Formation energy, elastic constant C12 and density of states near the Fermi level of crystals that contain cobalt

Below are 11 crystals that contain cobalt. The formation energy, elastic constant C12 and density of states near the Fermi level in the table come from r2SCAN calculations run in the unnamed code.

| crystal | formation energy (eV/atom) | C12 (GPa) | DOS within 0.2 eV of the Fermi level (states/eV per atom) |
|---|---|---|---|
| ZrCo2Si2 (I4/mmm) | −0.761 | 129 | 0.44 |
| Al2CoCu (Heusler) | −0.333 | 143 | 0.51 |
| Co4W (I4/m) | 0.112 | 184 | 0.72 |
| ZnFeCo2 (Heusler) | −0.064 | 165 | 0.85 |
| Al5Co4Pt (P4/mmm) | −0.622 | 88 | 0.30 |
| V7Co (I4/mmm) | −0.074 | 192 | 0.87 |
| NbCo6Mo (P-6m2) | 0.062 | 188 | 0.91 |
| Al3CoNiRu (P4mm) | −0.656 | 131 | 0.35 |
| CaCoNiGe2 (I-4m2) | −0.493 | 35 | 0.44 |
| TaCo2Rh (P4/mmm) | −0.238 | 213 | 0.65 |
| LiCo2Sn (Heusler) | 0.125 | 105 | 0.47 |

The extremes of the formation energy are LiCo2Sn at 0.125 eV/atom and ZrCo2Si2 at −0.761 eV/atom. There is a tendency for the formation energy to be higher where the density of states near the Fermi level is higher. An exception to this is V7Co compared with LiCo2Sn. Its density of states near the Fermi level is higher (0.87 states/eV per atom against 0.47 states/eV per atom), and still its formation energy (−0.074 eV/atom) is lower than that of LiCo2Sn (0.125 eV/atom). Of these crystals, 3 contain aluminium. Their mean formation energy is −0.537 eV/atom, while the others have a mean of −0.166 eV/atom.